### Calculated minimum direct gaps for crystals that contain zinc

We calculated minimum direct gaps for 11 crystals that contain zinc with SCAN in GPAW, and the results are collected in the table below. Before these calculations, the structures were relaxed with a different method, r2SCAN. The average atomic mass needs no calculation of this kind, since the formula fixes it.

```
crystal      structure  mean atomic mass (u)  minimum direct gap (eV)
ZnTe       zinc blende                    96                     1.56
SrZn2As2         P-3m1                    74                     0.55
ZnSe          wurtzite                    72                     1.81
ZnCd3S4             Cm                    66                     1.63
Zn3HgS4           P3m1                    66                     1.22
Zn3CdS4          P-4m2                    55                     2.15
ZnS           wurtzite                    49                     2.71
ZnS        zinc blende                    49                     2.65
Mg3ZnSeS3           Pm                    39                     3.20
MgZn3O4          P-4m2                    36                     1.64
ZnCdSi2O6           R3                    33                     3.74
```

- The minimum direct gap is largest for ZnCdSi2O6, at 3.74 eV, and smallest for SrZn2As2, at 0.55 eV.
- In most cases a larger minimum direct gap goes along with a lower mean atomic mass.
- ZnS (wurtzite) goes against this: its minimum direct gap is larger than that of MgZn3O4 (2.71 eV against 1.64 eV), yet its mean atomic mass is higher (49 u against 36 u).